This table collects calculated density, band gap and mean nearest-neighbour distance for 11 crystals of space group Cmmm. All values come from PBE calculations carried out in the unnamed code.

```
crystal      density (g/cm³)  band gap (eV)  mean nearest-neighbour distance (Å)
Al6CoRh5                7.69          0.000                               2.5560
Ba4Zr5SnO15             6.04          3.096                               2.2778
Al5Co3Ni2               6.03          0.000                               2.4747
TiNb                    6.64          0.000                               2.8358
Si2SnCO8                4.68          1.945                               1.6890
HfGeO4                  7.70          1.500                               1.9598
BaSrZr2O6               5.68          3.178                               2.2379
TiGeO4                  4.99          1.234                               1.9277
Ge2Sn3O10               6.42          0.683                               1.9632
Fe3Co2Ni                8.24          0.000                               2.4605
Mg2InSn                 4.91          0.000                               3.1972
```

A mean band gap of 1.939 eV is found for the 6 crystals that contain oxygen, and one of 0.000 eV for the remainder. On the whole, the mean nearest-neighbour distance is smaller where the band gap is larger. The tendency does not hold for Ba4Zr5SnO15 and TiGeO4. With a band gap of 3.096 eV, Ba4Zr5SnO15 exceeds TiGeO4 (1.234 eV), while its mean nearest-neighbour distance of 2.2778 Å is larger than the 1.9277 Å of TiGeO4.